**Results for films with (001) faces, mean nearest-neighbour distance and surface energy**

Here are calculated values for 12 films with (001) faces, covering mean nearest-neighbour distance and surface energy, obtained with PET-OMat-S using UPET 0.3.1.

```
crystal        crystal structure    film  mean nearest-neighbour distance (Å)  surface energy (J/m²)
CuSe2(001)                  Pa-3   9.1 Å                                2.431                   0.14
PbS(001)               rock salt   8.8 Å                                2.903                   0.24
Pb3Se2S(001)                Immm  12.8 Å                                2.879                   0.26
V4GaS8(001)                F-43m   4.8 Å                                2.281                   0.28
LaC2(001)                 I4/mmm   6.5 Å                                1.693                   0.89
Zr3CN2(001)               I4/mmm  14.0 Å                                2.275                   0.97
LuTaO4(001)                 P2/c  10.5 Å                                1.951                   1.28
TiAl2(001)              I4_1/amd  18.1 Å                                2.733                   1.54
TiSi2(001)                  Cmcm  10.6 Å                                2.479                   1.64
HfC(001)               rock salt  11.6 Å                                2.280                   1.73
HfTa2Si6(001)               C222  13.3 Å                                2.582                   1.89
Ni(001)                      fcc  15.6 Å                                2.461                   2.44
```

There is no obvious connection between the surface energy and the mean nearest-neighbour distance across these crystals. Of all the entries, Ni(001) shows the highest surface energy (2.44 J/m²) and CuSe2(001) the lowest (0.14 J/m²).